This table lists isotopically pure lattice thermal conductivity at 300 K, elastic constant C12 and Poisson's ratio for 6 crystals that contain aluminium. All values were calculated with PET-MAD-S 1.6 in UPET.

| crystal | lattice thermal conductivity at 300 K, single isotopes (W/(m K)) | C12 (GPa) | Poisson's ratio |
|---|---|---|---|
| HgAl2Se4 (I-4) | 2.1 | 24.02 | 0.26 |
| Al3SbAsP (P3m1) | 31.7 | 39.74 | 0.26 |
| Al3GaInN5 (R3m) | 84.2 | 106.83 | 0.27 |
| Al3GaInSb5 (R3m) | 17.6 | 31.33 | 0.28 |
| AlInAs2 (P-4m2) | 25.6 | 28.32 | 0.29 |
| ScAl5N6 (P3m1) | 97.2 | 114.46 | 0.29 |

The elastic constant C12 ranges from 24.02 GPa for HgAl2Se4 to 114.46 GPa for ScAl5N6. A higher isotopically pure lattice thermal conductivity at 300 K tends to go with a higher elastic constant C12. Compare AlInAs2 with Al3GaInSb5. The isotopically pure lattice thermal conductivity at 300 K of AlInAs2, 25.6 W/(m K), is higher than the 17.6 W/(m K) of Al3GaInSb5. The elastic constant C12 of AlInAs2, 28.32 GPa, is lower than the 31.33 GPa of Al3GaInSb5. This goes against the tendency.